Computed lattice parameter a and density of crystals of space group P-62m that contain nitrogen

The values of lattice parameter a and density in the table come from PET-OMat-S calculations in UPET on 9 crystals of space group P-62m that contain nitrogen.

```json
[
  {"crystal": "Ta2CN", "a (Å)": 5.2837, "density (g/cm³)": 13.6},
  {"crystal": "NbN", "a (Å)": 5.2601, "density (g/cm³)": 7.6},
  {"crystal": "RuN", "a (Å)": 5.2542, "density (g/cm³)": 8.8},
  {"crystal": "TaN", "a (Å)": 5.2319, "density (g/cm³)": 14.0},
  {"crystal": "TiTaNbN3", "a (Å)": 5.2035, "density (g/cm³)": 9.0},
  {"crystal": "WN", "a (Å)": 5.1451, "density (g/cm³)": 15.0},
  {"crystal": "Ta2CrN3", "a (Å)": 5.1078, "density (g/cm³)": 11.7},
  {"crystal": "Hf2NbMo3N6", "a (Å)": 5.0908, "density (g/cm³)": 10.5},
  {"crystal": "VN", "a (Å)": 4.9124, "density (g/cm³)": 5.8}
]
```

The table places Ta2CN at the top in lattice parameter a, with 5.2837 Å, and VN at the bottom, with 4.9124 Å. In this table, the lattice parameter a and the density show no clear relation. Going down the group in VN 4.9124 Å, NbN 5.2601 Å, TaN 5.2319 Å, the lattice parameter a does not move in one direction only.